For 11 crystals that contain sulfur, I ran r2SCAN calculations in VASP 6.6.1 and collected the band gap, density and volume per atom in the table below. The mean atomic mass follows from the formula alone and was not computed.

```json
[
  {"crystal": "MgCu5Se3S3", "structure": "P3m1", "band gap (eV)": 0.0, "density (g/cm³)": 4.782, "volume per atom (Å³)": 19.54, "mean atomic mass (u)": 56.3},
  {"crystal": "Hg3Pb5Se4S4", "structure": "R3m", "band gap (eV)": 0.0, "density (g/cm³)": 6.485, "volume per atom (Å³)": 33.32, "mean atomic mass (u)": 130.1},
  {"crystal": "TlSbS2", "structure": "R-3m", "band gap (eV)": 0.3, "density (g/cm³)": 6.250, "volume per atom (Å³)": 25.92, "mean atomic mass (u)": 97.6},
  {"crystal": "HfSnS4", "structure": "Pmma", "band gap (eV)": 0.6, "density (g/cm³)": 4.728, "volume per atom (Å³)": 24.90, "mean atomic mass (u)": 70.9},
  {"crystal": "Pb4Se3S", "structure": "R-3m", "band gap (eV)": 0.7, "density (g/cm³)": 7.925, "volume per atom (Å³)": 28.75, "mean atomic mass (u)": 137.2},
  {"crystal": "ZnCdSeS", "structure": "Pmc2_1", "band gap (eV)": 1.5, "density (g/cm³)": 5.009, "volume per atom (Å³)": 23.94, "mean atomic mass (u)": 72.2},
  {"crystal": "Zn3SeS2", "structure": "I-4m2", "band gap (eV)": 2.3, "density (g/cm³)": 4.564, "volume per atom (Å³)": 20.57, "mean atomic mass (u)": 56.5},
  {"crystal": "Mg2Zn2Se3S", "structure": "Pm", "band gap (eV)": 2.4, "density (g/cm³)": 3.946, "volume per atom (Å³)": 23.59, "mean atomic mass (u)": 56.0},
  {"crystal": "Mg2GaAgS4", "structure": "Pmn2_1", "band gap (eV)": 2.8, "density (g/cm³)": 3.327, "volume per atom (Å³)": 22.11, "mean atomic mass (u)": 44.3},
  {"crystal": "CaS", "structure": "P6_3/mmc", "band gap (eV)": 3.2, "density (g/cm³)": 2.120, "volume per atom (Å³)": 28.25, "mean atomic mass (u)": 36.1},
  {"crystal": "CaMg2S3", "structure": "P-3m1", "band gap (eV)": 3.3, "density (g/cm³)": 2.649, "volume per atom (Å³)": 19.31, "mean atomic mass (u)": 30.8}
]
```

There is a tendency for the band gap to be smaller where the density is higher. Pb4Se3S has a higher density than MgCu5Se3S3 (7.925 g/cm³ vs. 4.782 g/cm³), yet the band gap of Pb4Se3S is larger: 0.7 eV vs. 0.0 eV.